Here are the band gap and ionisation energy of 8 sheets that contain chlorine, as obtained from HSE06 calculations with VASP 6.6.1. Before these calculations, the structures had been relaxed with PBE+D3(BJ).

```
crystal                                  form  band gap (eV)  ionisation energy (eV)
CuCl                                 2 layers          3.868                   6.811
AlCl3                            single layer          6.987                   8.873
MgCdCl4                              2 layers          5.564                   8.848
LiBiCl4                              2 layers          3.798                   8.159
CuTe2Cl                              2 layers          1.414                   5.819
Al2Cu2Bi2S3Cl8                       2 layers          2.263                   6.987
CdCl2           parallel, Cl over a deeper Cl          5.171                   8.938
MgZnCl4                              3 layers          5.917                   8.910
```

There is a tendency for the ionisation energy to be higher where the band gap is larger. An exception to this is AlCl3 compared with CdCl2. Its band gap is larger (6.987 eV against 5.171 eV), and still its ionisation energy (8.873 eV) is lower than that of CdCl2 (8.938 eV). The 3 crystals that contain copper have a mean band gap of 2.515 eV, against 5.487 eV for the rest.